12 crystals that contain bismuth with their formation energy and volume per atom, calculated with PBE in VASP 6.6.1.

| crystal | structure | formation energy (eV/atom) | volume per atom (Å³) |
|---|---|---|---|
| Mn2NiAuBi2 | R3m | 0.09 | 21.43 |
| InNi6Bi | Pmm2 | 0.02 | 13.58 |
| InAu2BiSb2 | R3m | −0.05 | 27.28 |
| GeBi2Te3S | Imm2 | −0.06 | 33.25 |
| AlInBiP | Pmm2 | −0.09 | 29.32 |
| CuBiSe2 | R3m | −0.11 | 27.83 |
| Ti4NiBi2 | I4/mcm | −0.29 | 19.51 |
| KBiP2Se6 | P2_1 | −0.41 | 29.33 |
| Y5Ni2Bi | I4/mcm | −0.47 | 25.15 |
| Na2Bi2SeS3 | Imm2 | −0.71 | 24.77 |
| LuBi | rock salt | −0.74 | 30.16 |
| NbBiO5 | Cc | −1.68 | 13.37 |

Formation energy ranges from −1.68 eV/atom for NbBiO5 to 0.09 eV/atom for Mn2NiAuBi2. Between volume per atom and formation energy there is no clear trend in these data. The 3 crystals that contain indium have a mean formation energy of −0.04 eV/atom, the others −0.49 eV/atom. InNi6Bi and NbBiO5 have nearly the same volume per atom (13.58 Å³, 13.37 Å³) but clearly different formation energy (0.02 eV/atom, −1.68 eV/atom).